The table below holds the net spin moment per atom and density of states near the Fermi level for 21 crystals that contain nickel. All values are computed with TPSS in VASP. All structures come from an earlier relaxation with PBE, and I used them as they were.

```
crystal,structure,net moment per atom (μB),DOS within 0.2 eV of the Fermi level (states/eV per atom)
Fe2Ni,P-3m1,1.97,1.1
MnNi4Pt2Ru,Pmm2,1.09,1.1
MnFeNi4Pt2,Pmm2,1.26,0.6
Fe2Ni2PdPt3,Pmm2,1.17,0.8
MnNi4PdPt2,Pmm2,0.91,1.2
MnNi2Sn,Heusler,1.04,0.6
Co2NiPt3,P-3m1,0.97,1.3
MnFeNiPt,Pmmm,1.83,1.0
Fe2Co2NiPd,P4/mmm,1.70,0.8
MnCoNi4Pt2,Pmm2,1.14,1.0
In3Co2Ni,P-3m1,0.31,0.4
FeNi,P4/mmm,1.64,0.6
VNi2Sn,Heusler,0.15,1.1
Fe2Co3Ni2Pd,Pmm2,1.52,0.7
CoNi2RuSi4,Pm,0.05,0.4
Fe2Co2NiPt,P4/mmm,1.72,0.8
FeNiGe,P6_3/mmc,0.82,1.0
Cd2Co3Ni3C2,P4mm,0.19,0.7
Mn2Co3Ni3,P-4m2,1.36,1.3
CoNiPd2,Cm,0.83,1.2
Ni5Pt,P2/m,0.61,1.5
```

Of all the crystals here, Fe2Ni has the largest net spin moment per atom (1.97 μB) and CoNi2RuSi4 the smallest net spin moment per atom (0.05 μB). I could not find a clear link between the net spin moment per atom and the density of states near the Fermi level in these data. The mean net spin moment per atom comes to 1.51 μB over the 9 crystals that contain iron, and to 0.72 μB over all others.